Listed here are 15 crystals that contain aluminium together with their estimated Vickers hardness and formation energy, each calculated with SevenNet-0 in SevenNet.

| crystal | structure | estimated Vickers hardness (GPa) | formation energy (eV/atom) |
|---|---|---|---|
| AlGa2InSb4 | Pmm2 | 2.2 | -0.141 |
| AlIn5P6 | Cm | 4.4 | -0.282 |
| AlIn2As3 | P3m1 | 3.2 | -0.303 |
| AlGaIn3P5 | R3m | 4.2 | -0.318 |
| Al2In3As5 | Cm | 3.3 | -0.333 |
| Al2In3As4P | Imm2 | 3.5 | -0.335 |
| AlGa3In2P6 | P3m1 | 4.3 | -0.368 |
| AlInAsP | P3m1 | 4.0 | -0.370 |
| Al3SbAs2 | Cm | 3.8 | -0.383 |
| Al6SbAs4P | Cm | 4.5 | -0.455 |
| Al4SbAsP2 | P-42m | 4.7 | -0.456 |
| Al4BP5 | Cm | 5.6 | -0.482 |
| Al5GaAs3P3 | P31m | 5.1 | -0.535 |
| AlGa3InN5 | Imm2 | 12.2 | -0.552 |
| Al2Ga3InN6 | P3m1 | 12.7 | -0.680 |

In most cases, a crystal with a higher estimated Vickers hardness has a lower formation energy. Comparing AlIn5P6 with Al2In3As4P gives a counterexample. The estimated Vickers hardness is higher for AlIn5P6 (4.4 GPa against 3.5 GPa), while the formation energy is higher (-0.282 eV/atom against -0.335 eV/atom). The highest formation energy in the table belongs to AlGa2InSb4, at -0.141 eV/atom. The lowest belongs to Al2Ga3InN6, at -0.680 eV/atom.